How crystals that contain indium compare in shear modulus and density

Calculations with PET-OMAD-S in UPET supply the shear modulus and density of 16 crystals that contain indium, which the following table sets side by side. We take the mean atomic mass straight from each formula rather than from the calculations.

```
crystal,structure,mean atomic mass (u),shear modulus (GPa),density (g/cm³)
InBi,P4/mmm,162,8.3,9.463
InAu2Sb3,P3m1,146,5.6,8.005
HfInPd2,Heusler,127,40.2,12.212
Al2Ga5In3Sb10,Pm,98,24.1,5.371
GaIn4Sb3P2,Imm2,96,23.2,5.434
AlInSbAs,Pmm2,85,24.9,4.940
Sr3Al6InCd2Sb3,P31m,75,6.3,4.609
ZrHf2In3C6,P2/m,72,85.2,9.200
Al2InBSb2As2,Amm2,72,30.5,4.912
Ca6InAu,C2/m,69,13.0,3.506
Al3InBAs5,R3m,58,34.6,4.375
Al3InAs3P,Pmm2,56,33.7,3.997
GaInS3,R3c,56,25.8,4.683
Al2GaIn3N6,Cm,46,70.3,5.838
YSc3In2N6,C2/m,45,116.3,6.096
Sc8AlInN10,P2/m,32,141.4,4.836
```

Between InAu2Sb3, at 5.6 GPa, and Sc8AlInN10, at 141.4 GPa, lie the shear moduli of all the other crystals. Where the mean atomic mass is higher, the shear modulus tends to be lower. The trend does not hold for HfInPd2 and Ca6InAu. The mean atomic mass of HfInPd2 (127 u) exceeds that of Ca6InAu (69 u), while the shear modulus of HfInPd2 (40.2 GPa) is higher than the 13.0 GPa of Ca6InAu. Another exception involves ZrHf2In3C6 and Al3InAs3P. The mean atomic mass of ZrHf2In3C6 is higher, at 72 u compared with 56 u, but its shear modulus is higher: 85.2 GPa versus 33.7 GPa. Among the crystals, 3 contain nitrogen. Their mean shear modulus is 109.3 GPa, against 27.3 GPa for all the others.